We consider here 9 crystals of space group Pm that contain phosphorus, whose estimated Vickers hardness and density were computed with MACE-MPA-0 in MACE 0.3.16 and are listed in the table that follows.

| crystal | estimated Vickers hardness (GPa) | density (g/cm³) |
|---|---|---|
| Al5InP4N2 | 6.39 | 3.140 |
| Al3GaInAs2P3 | 5.63 | 3.688 |
| Ga6SbAs2P3 | 5.44 | 4.692 |
| Ga6As4PN | 5.11 | 5.036 |
| Al2GaIn2As2P3 | 4.93 | 4.109 |
| AlGaIn6P8 | 4.65 | 4.255 |
| Ga2In2SbAs2P | 3.70 | 5.090 |
| In4As3P | 3.61 | 5.141 |
| In6As5P | 3.29 | 5.196 |

The density ranges from 3.140 g/cm³ for Al5InP4N2 to 5.196 g/cm³ for In6As5P. In most cases, the crystal with the higher estimated Vickers hardness of a given pair is the one with the lower density. The tendency does not hold for Ga6SbAs2P3 and Al2GaIn2As2P3. Although the estimated Vickers hardness of Ga6SbAs2P3 is higher (5.44 GPa as against 4.93 GPa), its density of 4.692 g/cm³ is higher than the 4.109 g/cm³ of Al2GaIn2As2P3. The 4 crystals that contain aluminium have a mean density of 3.798 g/cm³, the remainder one of 5.031 g/cm³.